### Oxygen interstitials: defect formation energy, maximum shift of a host atom and gap between filled and empty levels

Each row gives defect formation energy, maximum shift of a host atom and gap between filled and empty levels for one of 12 oxygen interstitials. The values come from PBE calculations in the unnamed plane-wave code.

| crystal | crystal structure | defect | defect formation energy (eV) | max. shift of a host atom (Å) | gap between filled and empty levels (eV) |
|---|---|---|---|---|---|
| GaIn4As5 | Imm2 | O interstitial, cell of 31 atoms | −0.95 | 0.52 | 0.00 |
| Gd2O3 | Ia-3 | O interstitial, cell of 41 atoms | 6.79 | 0.22 | 0.00 |
| In4As2PN | Cm | O interstitial, cell of 33 atoms | −1.56 | 0.49 | 0.02 |
| GaInCu2O4 | P-6m2 | O interstitial, cell of 49 atoms | 0.15 | 0.19 | 0.14 |
| MgZn2Cd3O6 | P3m1 | O interstitial, cell of 37 atoms | 0.97 | 0.64 | 0.29 |
| LiCoO2 | R-3m | O interstitial, +2% biaxial strain in the (0001) plane, cell of 29 atoms | 1.56 | 0.57 | 0.96 |
| GeSnO4 | Cmmm | O interstitial, cell of 25 atoms | 2.08 | 0.71 | 0.99 |
| SiSn3C4 | P-43m | O interstitial, cell of 33 atoms | −0.70 | 0.61 | 1.16 |
| LaHf2AgO6 | Pmn2_1 | O interstitial, cell of 41 atoms | 1.02 | 0.78 | 2.75 |
| HfO2 | P2_1/c | O interstitial, cell of 25 atoms | 6.97 | 0.68 | 3.64 |
| BaSnP2O8 | C2/m | O interstitial, cell of 37 atoms | 1.79 | 1.04 | 3.71 |
| BPO4 | I-4 | O interstitial, cell of 49 atoms | 2.68 | 0.72 | 4.73 |

The O interstitial in HfO2 and the O interstitial in BaSnP2O8 have nearly the same gap between filled and empty levels, 3.64 eV and 3.71 eV. Their maximum shifts of a host atom differ clearly: 0.68 Å against 1.04 Å. Crystals with a larger gap between filled and empty levels mostly have a larger maximum shift of a host atom as well. The tendency does not hold for the O interstitial in GaInCu2O4 and the O interstitial in GaIn4As5. Here the O interstitial in GaInCu2O4 has the larger gap between filled and empty levels, 0.14 eV against 0.00 eV, but a smaller maximum shift of a host atom, 0.19 Å against 0.52 Å. Defect energies are given for neutral defects. Atoms are exchanged with the pure elements.